# Calculated formation energy, density of states near the Fermi level and Fermi velocity of crystals that contain tantalum

The table below lists the formation energy, density of states near the Fermi level and Fermi velocity of 17 crystals that contain tantalum, all calculated with PBEsol in VASP.

| crystal | structure | formation energy (eV/atom) | DOS within 0.2 eV of the Fermi level (states/eV per atom) | mean Fermi velocity (×10⁵ m/s) |
|---|---|---|---|---|
| TaCo2Sn | Heusler | -0.1758 | 1.11 | 1.68 |
| TaRu2Sn | Heusler | -0.2555 | 1.14 | 2.13 |
| TaPtSi | half-Heusler | -0.3390 | 1.16 | 2.68 |
| HfTaC | P3m1 | -0.6432 | 0.93 | 3.03 |
| TiTaW2 | Cmm2 | -0.0013 | 1.12 | 3.63 |
| TaNiSi | half-Heusler | -0.3772 | 0.71 | 3.88 |
| ScTaAlGa | Pmm2 | -0.3370 | 0.64 | 3.90 |
| TiTaW2 | P4mm | -0.0183 | 1.14 | 4.35 |
| TaCoRuMo | Pmmm | -0.0623 | 1.03 | 4.50 |
| Ta2Ag | Fmmm | 0.1177 | 0.67 | 4.56 |
| Ta3Ru | P4/mmm | -0.2609 | 0.44 | 5.33 |
| TaAl | WC type | -0.1787 | 0.50 | 5.80 |
| TaNbW2 | Cmm2 | -0.0444 | 0.65 | 5.91 |
| TiTaSi2 | P-6m2 | -0.4555 | 0.42 | 6.63 |
| TaWMo2 | Cmm2 | -0.0680 | 0.43 | 7.10 |
| TaAlIr2 | P4/mmm | -0.8272 | 0.42 | 7.10 |
| HfTaN2 | P4/mmm | -1.5221 | 0.38 | 9.75 |

- For the density of states near the Fermi level, the extremes are TaPtSi (1.16 states/eV per atom) and HfTaN2 (0.38 states/eV per atom), the former being the highest and the latter the lowest.
- As a general trend, a crystal with a higher density of states near the Fermi level tends to have a lower Fermi velocity.
- Compare TiTaW2 (P4mm) with HfTaC. The density of states near the Fermi level is 1.14 states/eV per atom for TiTaW2 (P4mm) and 0.93 states/eV per atom for HfTaC, so TiTaW2 (P4mm) has the higher density of states near the Fermi level, but its Fermi velocity is higher: 4.35 ×10⁵ m/s against 3.03 ×10⁵ m/s.
- Of the crystals in the table, 3 contain aluminium. Their density of states near the Fermi level averages 0.52 states/eV per atom, against 0.81 states/eV per atom for the others.